We calculated the mean nearest-neighbour distance, band gap and density of 7 crystals that contain lead with r2SCAN+D3(BJ), using GPAW, and the results are listed below. The mean atomic mass column is not computed by the method. It is fixed by the formula of each crystal.

```
crystal	structure	mean nearest-neighbour distance (Å)	band gap (eV)	mean atomic mass (u)	density (g/cm³)
LaPb3	Cu3Au type	3.4710	0.000	190	10.7
PbS	CsCl type	3.1243	0.000	120	8.5
LiPb	CsCl type	3.0378	0.000	107	8.2
PbTe	zinc blende	3.1349	0.681	167	5.9
SrPbBr4	P4/nmm	2.9871	2.998	102	5.3
CsPbI2Br	P4/mmm	3.3056	1.625	135	4.8
ZrPbBr6	P312	2.6846	2.901	97	4.6
```

- LaPb3 comes out on top in density, at 10.7 g/cm³, while ZrPbBr6 sits at the bottom with 4.6 g/cm³.
- If you compare pairs of crystals, the one with the higher density mostly has the smaller band gap.
- The tendency does not hold for SrPbBr4 and CsPbI2Br. The density of SrPbBr4 is 5.3 g/cm³ and that of CsPbI2Br is 4.8 g/cm³, but the band gap of SrPbBr4 (2.998 eV) is larger than that of CsPbI2Br (1.625 eV).
- Averaged over the 3 crystals that contain bromine, the density is 4.9 g/cm³, compared with 8.3 g/cm³ for the rest.